The table below lists the Young's modulus, effective electron mass and elastic constant C11 of 10 crystals that contain chlorine, all calculated with PBE in GPAW 26.7.0.

<table>
<tr><th>crystal</th><th>structure</th><th>Young's modulus (GPa)</th><th>electron mass (mₑ)</th><th>C11 (GPa)</th></tr>
<tr><td>Na3ICl2</td><td>P-3m1</td><td>29.1</td><td>0.373</td><td>35.45</td></tr>
<tr><td>CsLiBrCl</td><td>P4/nmm</td><td>16.5</td><td>0.401</td><td>23.05</td></tr>
<tr><td>KCl</td><td>rock salt</td><td>23.7</td><td>0.455</td><td>37.47</td></tr>
<tr><td>Mg4PCl5</td><td>P-62m</td><td>32.5</td><td>0.331</td><td>45.79</td></tr>
<tr><td>CsKSnCl6</td><td>F-43m</td><td>10.9</td><td>0.591</td><td>15.29</td></tr>
<tr><td>Na3BrCl2</td><td>P-6m2</td><td>22.9</td><td>0.386</td><td>37.99</td></tr>
<tr><td>LiAgBrCl</td><td>P4/mmm</td><td>29.9</td><td>0.279</td><td>48.60</td></tr>
<tr><td>Cs2PbCl6</td><td>Fm-3m</td><td>10.8</td><td>0.625</td><td>12.80</td></tr>
<tr><td>NaAgBrCl</td><td>R3m</td><td>12.0</td><td>0.310</td><td>38.05</td></tr>
<tr><td>Tl3Br2Cl</td><td>P-6m2</td><td>14.8</td><td>0.288</td><td>20.02</td></tr>
</table>

Of the crystals listed, Cs2PbCl6 has the largest effective electron mass, 0.625 mₑ, and LiAgBrCl the smallest, 0.279 mₑ. There is a general tendency in the table for the elastic constant C11 to be lower when the effective electron mass is larger. Na3BrCl2 and Tl3Br2Cl go against this trend. Na3BrCl2 has the larger effective electron mass of the two (0.386 mₑ against 0.288 mₑ), yet its elastic constant C11, 37.99 GPa, is higher than that of Tl3Br2Cl, 20.02 GPa. Taking the 3 crystals that contain caesium as one group and the rest as another, the mean effective electron mass comes to 0.539 mₑ and 0.346 mₑ.